## Germanium-doped crystals compared by substitution energy, change in volume per atom and distance to the site's neighbours

The table below lists the substitution energy, change in volume per atom and distance to the site's neighbours of 17 germanium-doped crystals, all calculated with PET-OMAD-S in UPET.

```json
[
  {"crystal": "LiBC", "crystal structure": "P6_3/mmc", "defect": "Ge-doped, cell of 54 atoms", "substitution energy (eV)": 3.15, "change in volume (%)": 3.62, "mean distance to neighbours (Å)": 1.81},
  {"crystal": "RuBiO3", "crystal structure": "R3c", "defect": "Ge-doped, cell of 30 atoms", "substitution energy (eV)": 0.44, "change in volume (%)": -1.29, "mean distance to neighbours (Å)": 2.21},
  {"crystal": "GaAlP2", "crystal structure": "P-4m2", "defect": "Ge-doped, cell of 32 atoms", "substitution energy (eV)": 1.03, "change in volume (%)": -0.17, "mean distance to neighbours (Å)": 2.35},
  {"crystal": "Al3Cu2", "crystal structure": "P-3m1", "defect": "Ge-doped, cell of 30 atoms", "substitution energy (eV)": 0.88, "change in volume (%)": 0.77, "mean distance to neighbours (Å)": 2.52},
  {"crystal": "AlIr", "crystal structure": "CsCl type", "defect": "Ge-doped, cell of 32 atoms", "substitution energy (eV)": 1.92, "change in volume (%)": 0.39, "mean distance to neighbours (Å)": 2.58},
  {"crystal": "TaSiAs", "crystal structure": "P4/nmm", "defect": "Ge-doped, cell of 24 atoms", "substitution energy (eV)": 0.52, "change in volume (%)": 0.59, "mean distance to neighbours (Å)": 2.58},
  {"crystal": "Ta4As3P", "crystal structure": "C2", "defect": "Ge-doped, cell of 32 atoms", "substitution energy (eV)": 0.65, "change in volume (%)": 0.10, "mean distance to neighbours (Å)": 2.60},
  {"crystal": "InSb", "crystal structure": "zinc blende", "defect": "Ge-doped, cell of 32 atoms", "substitution energy (eV)": 0.72, "change in volume (%)": -1.17, "mean distance to neighbours (Å)": 2.62},
  {"crystal": "SiSn", "crystal structure": "R3m", "defect": "Ge-doped, cell of 30 atoms", "substitution energy (eV)": -0.21, "change in volume (%)": 0.39, "mean distance to neighbours (Å)": 2.64},
  {"crystal": "Hf2SiAs3", "crystal structure": "P-4m2", "defect": "Ge-doped, cell of 24 atoms", "substitution energy (eV)": 0.32, "change in volume (%)": -0.13, "mean distance to neighbours (Å)": 2.67},
  {"crystal": "LiInSn", "crystal structure": "half-Heusler", "defect": "Ge-doped, cell of 24 atoms", "substitution energy (eV)": 0.65, "change in volume (%)": -0.92, "mean distance to neighbours (Å)": 2.81},
  {"crystal": "Pb6SeS5", "crystal structure": "P2/m", "defect": "Ge-doped, cell of 24 atoms", "substitution energy (eV)": 0.76, "change in volume (%)": -1.34, "mean distance to neighbours (Å)": 2.83},
  {"crystal": "Ta3Al5", "crystal structure": "P4/mmm", "defect": "Ge-doped, cell of 32 atoms", "substitution energy (eV)": 0.47, "change in volume (%)": -0.06, "mean distance to neighbours (Å)": 2.84},
  {"crystal": "Ti2GaN", "crystal structure": "P6_3/mmc", "defect": "Ge-doped, cell of 32 atoms", "substitution energy (eV)": -0.17, "change in volume (%)": -0.27, "mean distance to neighbours (Å)": 2.85},
  {"crystal": "BiSb3", "crystal structure": "R3m", "defect": "Ge-doped, cell of 28 atoms", "substitution energy (eV)": 0.27, "change in volume (%)": -1.23, "mean distance to neighbours (Å)": 3.00},
  {"crystal": "La3Al11", "crystal structure": "Immm", "defect": "Ge-doped, cell of 28 atoms", "substitution energy (eV)": -0.35, "change in volume (%)": 0.13, "mean distance to neighbours (Å)": 3.06},
  {"crystal": "Zr2InN", "crystal structure": "P6_3/mmc", "defect": "Ge-doped, cell of 32 atoms", "substitution energy (eV)": -0.20, "change in volume (%)": -1.20, "mean distance to neighbours (Å)": 3.13}
]
```

Of all the crystals in the table, Ge-doped Zr2InN has the largest distance to the site's neighbours at 3.13 Å, while Ge-doped LiBC has the smallest distance to the site's neighbours at 1.81 Å. On the whole, crystals with a higher substitution energy have a smaller distance to the site's neighbours, though not every pair follows this. Not every crystal fits, though. Ge-doped Pb6SeS5 has a higher substitution energy than Ge-doped RuBiO3 (0.76 eV against 0.44 eV), yet a larger distance to the site's neighbours (2.83 Å against 2.21 Å). The defects are neutral, and their energies are given for atoms exchanged with the pure elements.